## Crystals of space group Cm: density and volume per atom

We calculated the density and volume per atom of 6 crystals of space group Cm with PET-OMAD-S, using UPET. The values are collected below.

```
crystal,density (g/cm³),volume per atom (Å³)
Si3Ge3C2,4.35,15.57
Ga4Te2SeS,5.59,23.96
TiSn3TeSe3S4,5.09,24.40
Ge3Sn2Te3Se2,6.21,26.62
Cd6TeSe3S2,5.48,27.84
CdHg2Se3,7.27,28.59
```

Of all entries, CdHg2Se3 reaches the largest volume per atom with 28.59 Å³, while Si3Ge3C2 stays at 15.57 Å³, the smallest value listed. The volume per atom and the density tend to rise together: where the volume per atom is larger, the density is usually higher. The tendency does not hold for TiSn3TeSe3S4 and Ga4Te2SeS. With a volume per atom of 24.40 Å³ against 23.96 Å³, TiSn3TeSe3S4 still has a density of 5.09 g/cm³, which is lower than the 5.59 g/cm³ of Ga4Te2SeS. To get density, divide the mean atomic mass in u by the volume per atom in Å³ and multiply by 1.6605. The result is in g/cm³.